# Computed surface energy and density of states near the Fermi level in films with (111) faces

The following table gives the surface energy and density of states near the Fermi level of 11 films with (111) faces. Every value in it was calculated with PBE in FLEUR.

```
crystal     crystal structure    film  surface energy (J/m²)  DOS within 0.2 eV of the Fermi level (states/eV per atom)
Au(111)                   bcc  12.4 Å                   0.84                                                        0.3
Cu(111)                   fcc  10.5 Å                   1.33                                                        0.3
Be2B(111)        antifluorite  13.2 Å                   1.90                                                        0.4
CoSi2(111)           fluorite  18.6 Å                   1.46                                                        0.5
LiZn(111)               Fd-3m   3.6 Å                   0.56                                                        0.5
PtSn2(111)           fluorite   7.6 Å                   0.47                                                        0.5
TiH2(111)            fluorite  15.3 Å                   1.29                                                        0.7
HfRh3(111)         Cu3Au type   9.1 Å                   2.09                                                        1.0
Ru(111)                   fcc   4.4 Å                   2.25                                                        1.4
CeSn3(111)         Cu3Au type  10.9 Å                   0.59                                                        1.7
Pd(111)                   fcc   4.6 Å                   1.33                                                        2.4
```

The surface energy ranges from 0.47 J/m² for PtSn2(111) up to 2.25 J/m² for Ru(111). I can make out no clear relation between surface energy and density of states near the Fermi level in this table.